Each of the 6 crystals that contain zirconium in the table was calculated with MACE-MPA-0 in MACE, and the columns give the resulting maximum zone-centre phonon frequency without LO shift, shear modulus and bulk modulus. The results say nothing about whether all of these crystals can be made, and some of them exist only on paper.

| crystal | structure | max. phonon at Γ, no LO shift (cm⁻¹) | shear modulus (GPa) | bulk modulus (GPa) |
|---|---|---|---|---|
| ZrHfSn2O6 | R3m | 734.82 | 46 | 115.81 |
| ZrTaAl4 | Imma | 332.64 | 71 | 133.18 |
| CaZrCo4Si4 | C2/m | 395.55 | 81 | 151.83 |
| Zr2FePt3 | R-3m | 276.82 | 86 | 198.27 |
| ZrNb2MoN4 | P2/m | 504.80 | 134 | 332.65 |
| Zr3W3C5 | Cm | 676.62 | 138 | 245.54 |

In this table, maximum zone-centre phonon frequency without LO shift and bulk modulus show no clear relation. The maximum zone-centre phonon frequency without LO shift ranges from 276.82 cm⁻¹ for Zr2FePt3 to 734.82 cm⁻¹ for ZrHfSn2O6.